### Band gap, ionisation energy and electron affinity across films with (001) faces that contain nitrogen

This page collects 8 films with (001) faces that contain nitrogen together with their band gap, ionisation energy and electron affinity, which we calculated with r2SCAN using VASP 6.6.1. Before these calculations, all structures were relaxed with PBE.

| crystal | crystal structure | film | band gap (eV) | ionisation energy (eV) | electron affinity (eV) |
|---|---|---|---|---|---|
| TaNO(001) | P2_1/c | 10.3 Å | 2.2 | 7.199 | 5.0 |
| Ta3N5(001) | Cmcm | 10.3 Å | 1.5 | 4.970 | 3.4 |
| MgTiN2(001) | Pnma | 3.6 Å | 2.2 | 4.816 | 2.6 |
| Sc2InN3(001) | – | 14 Å, In at the surface | 0.6 | 4.048 | 3.5 |
| ScN(001) | rock salt | 9.0 Å | 0.5 | 3.679 | 3.2 |
| LuN(001) | – | 10 Å, Lu at the surface | 0.7 | 3.445 | 2.7 |
| YN(001) | rock salt | 14.7 Å | 0.6 | 3.351 | 2.8 |
| Sc2AlN3(001) | I4/mmm | 13.1 Å | 0.5 | 3.207 | 2.7 |

On the whole, the ionisation energy follows the band gap: where the band gap is larger, the ionisation energy tends to be higher too. The tendency does not hold for YN(001) and ScN(001). Although the band gap of YN(001) is larger (0.6 eV against 0.5 eV), its ionisation energy is lower than that of ScN(001) (3.351 eV against 3.679 eV). Taken as a group, the 3 crystals that contain scandium have a mean band gap of 0.5 eV, the others one of 1.4 eV.